Volume per atom and density for a set of crystals of four elements

For 15 crystals of four elements, we calculated the volume per atom and density with PET-MAD-S 1.6 as implemented in UPET 0.3.1. The mean atomic mass follows from the formula alone and does not come from the calculations.

```
crystal,structure,mean atomic mass (u),volume per atom (Å³),density (g/cm³)
CaZrGa2Pb2,Amm2,114.2,24.7,7.7
Cs2AgBiBr6,Fm-3m,106.2,36.4,4.8
HfTaW2Si4,Pmmm,104.9,15.5,11.2
Cu2HgSnSe4,I-42m,95.3,24.7,6.4
ZrHf3Si2N2,Pm,88.9,14.9,9.9
ZrTi2Pb3O9,Cm,63.5,13.4,7.9
AlGaIn4P6,Pm,61.8,23.8,4.3
CaSn2PbO6,Pmm2,58.1,13.5,7.2
Ba2Zr6BCl17,I4/m,55.2,26.1,3.5
ZrHfNb2O8,Pmm2,48.6,10.8,7.5
Zr2HfTiO8,P1,44.7,11.4,6.5
Sr2ZrTiO6,P4/mmm,41.0,13.1,5.2
Mg2AlAgS4,I-42m,39.0,22.0,2.9
YScAl3N5,Imm2,28.5,10.4,4.6
Sc2AlBN4,R3m,23.0,9.1,4.2
```

The largest volume per atom in the table belongs to Cs2AgBiBr6, at 36.4 Å³, and the smallest volume per atom to Sc2AlBN4, at 9.1 Å³. There is a tendency for the mean atomic mass to be higher where the volume per atom is larger. A departure from this pattern appears for Ba2Zr6BCl17 and HfTaW2Si4. The volume per atom is larger for Ba2Zr6BCl17 (26.1 Å³) than for HfTaW2Si4 (15.5 Å³), yet the mean atomic mass is lower for Ba2Zr6BCl17 (55.2 u) than for HfTaW2Si4 (104.9 u). The 5 crystals that contain oxygen have a mean volume per atom of 12.4 Å³, compared with 20.8 Å³ for the others.

Whether all of these crystals can be made is not settled by such calculations. Some of them exist only on paper.